Status of the maximum atomic spin moment and change in volume per atom calculations for point defects in crystals that contain platinum

The table below lists the maximum atomic spin moment and change in volume per atom I have calculated so far for 10 point defects in crystals that contain platinum, using PBEsol in the unnamed plane-wave code.

| crystal | crystal structure | defect | max. spin moment of an atom (μB) | change in volume (%) |
|---|---|---|---|---|
| MnFeNi5Pt | Immm | Au-doped, cell of 32 atoms | 3.208 | 0.568 |
| MnNi9Pt2 | Cmmm | Ag-doped, cell of 24 atoms | 3.097 | 0.452 |
| Nb2FePtSn2 | I-42d | Tl-doped, cell of 24 atoms | 0.361 | 0.439 |
| VPt3 | I4/mmm | 3.7% Au | 0.626 | 0.400 |
| AlPt | P2_13 | 3.12% Mn | 3.282 | 0.049 |
| MnPt7 | Fm-3m | Fe-doped, cell of 32 atoms | 3.937 | -0.191 |
| Ag3Pt | Cu3Au type | Co-doped, cell of 32 atoms | 1.863 | -0.462 |
| MnPt3 | Cu3Au type | 25% Co | 3.762 | -0.626 |
| PtIr6 | Immm | 25% Co | 1.392 | -1.031 |
| PdPt4 | C2/m | 12.5% Ni, +0.5% biaxial strain in the (001) plane | 0.752 | -1.842 |

Among these results, Tl-doped Nb2FePtSn2 has the smallest maximum atomic spin moment (0.361 μB) and Fe-doped MnPt7 the largest maximum atomic spin moment (3.937 μB). In this table, the change in volume per atom and the maximum atomic spin moment show no clear connection.